Density, band gap, mean nearest-neighbour distance and formation energy across crystals that contain zinc

The numbers in this table are calculated, not measured: density, band gap, mean nearest-neighbour distance and formation energy for 14 crystals that contain zinc, from r2SCAN runs in VASP.

```
crystal              density (g/cm³)  band gap (eV)  mean nearest-neighbour distance (Å)  formation energy (eV/atom)
Cs3ZnBr5 (I4/mcm)               4.02            4.4                                2.965                       -1.87
Zn2SeS (Pm)                     4.76            2.1                                2.363                       -0.90
Mg5Zn2Se7 (Immm)                4.78            0.6                                2.697                       -1.18
MgZnGeO4 (C2/m)                 4.86            2.9                                1.853                       -2.10
Zn3P2 (P-3m1)                   5.17            0.0                                2.460                       -0.13
ZnCd2Te3 (Pm)                   5.67            1.2                                2.726                       -0.55
Zn4PbSe2S3 (I4mm)               5.80            0.0                                2.462                       -0.56
ZrZnCu2Se4 (Ama2)               5.82            0.4                                2.425                       -0.78
Zn3MoN4 (Pmn2_1)                5.95            2.5                                1.925                       -0.39
Zn2Cd2HgTe5 (Cm)                6.11            0.9                                2.717                       -0.48
ZnCdBi4O12 (Pm)                 8.06            0.3                                2.102                       -0.94
Zn2PbN2 (P2/m)                  8.16            0.0                                2.103                        0.46
ZnHg3Te4 (Cmmm)                 8.81            0.0                                2.868                       -0.09
Zr5ZnPb3 (P6_3/mcm)             9.56            0.0                                2.879                       -0.45
```

The formation energy runs from -2.10 eV/atom for MgZnGeO4 up to 0.46 eV/atom for Zn2PbN2. In most cases the crystal with the higher density also has the higher formation energy.

Not every pair follows it. For ZnCdBi4O12 the density is 8.06 g/cm³ and for Zn3P2 it is 5.17 g/cm³, but the formation energy of ZnCdBi4O12 (-0.94 eV/atom) is lower than that of Zn3P2 (-0.13 eV/atom). A close match in density doesn't mean a close formation energy. Compare ZnCdBi4O12 (8.06 g/cm³, -0.94 eV/atom) with Zn2PbN2 (8.16 g/cm³, 0.46 eV/atom). Among the crystals, 3 contain lead. Their mean formation energy is -0.18 eV/atom, against -0.86 eV/atom for the remaining ones.